## Sheets that contain tellurium compared by mean nearest-neighbour distance, minimum direct gap and interlayer binding energy

The following table collects calculated mean nearest-neighbour distance, minimum direct gap and interlayer binding energy for 9 sheets that contain tellurium. We obtain them with PBE+D3(BJ) in GPAW 26.7.0.

```json
[
  {"crystal": "ZnSnTe2", "form": "parallel, Te over a hollow", "mean nearest-neighbour distance (Å)": 2.706, "minimum direct gap (eV)": 0.703, "binding energy of the two layers (J/m²)": 0.334},
  {"crystal": "SbAsTeSe2", "form": "turned 180°, Se over Te", "mean nearest-neighbour distance (Å)": 2.771, "minimum direct gap (eV)": 0.545, "binding energy of the two layers (J/m²)": 0.413},
  {"crystal": "Al2TeSe", "form": "parallel, Se over Al", "mean nearest-neighbour distance (Å)": 2.550, "minimum direct gap (eV)": 1.788, "binding energy of the two layers (J/m²)": 0.279},
  {"crystal": "MoTeSe", "form": "parallel, Se over a hollow", "mean nearest-neighbour distance (Å)": 2.596, "minimum direct gap (eV)": 0.762, "binding energy of the two layers (J/m²)": 0.554},
  {"crystal": "Sb2Te2Se", "form": "turned 180°, Se over Te", "mean nearest-neighbour distance (Å)": 2.942, "minimum direct gap (eV)": 0.419, "binding energy of the two layers (J/m²)": 0.235},
  {"crystal": "WTeSe", "form": "turned 180°, Se over a hollow", "mean nearest-neighbour distance (Å)": 2.603, "minimum direct gap (eV)": 0.969, "binding energy of the two layers (J/m²)": 0.520},
  {"crystal": "MoTe2", "form": "parallel, Te over Te", "mean nearest-neighbour distance (Å)": 2.712, "minimum direct gap (eV)": 1.171, "binding energy of the two layers (J/m²)": 0.350},
  {"crystal": "BiSbTeSe2", "form": "turned 180°, Se over Sb", "mean nearest-neighbour distance (Å)": 2.897, "minimum direct gap (eV)": 0.634, "binding energy of the two layers (J/m²)": 0.389},
  {"crystal": "Ga2TeSe", "form": "parallel, Te over Ga", "mean nearest-neighbour distance (Å)": 2.518, "minimum direct gap (eV)": 0.947, "binding energy of the two layers (J/m²)": 0.297}
]
```

The interlayer binding energy ranges from 0.235 J/m² for Sb2Te2Se to 0.554 J/m² for MoTeSe. We find no clear pattern between the interlayer binding energy and the mean nearest-neighbour distance in these crystals.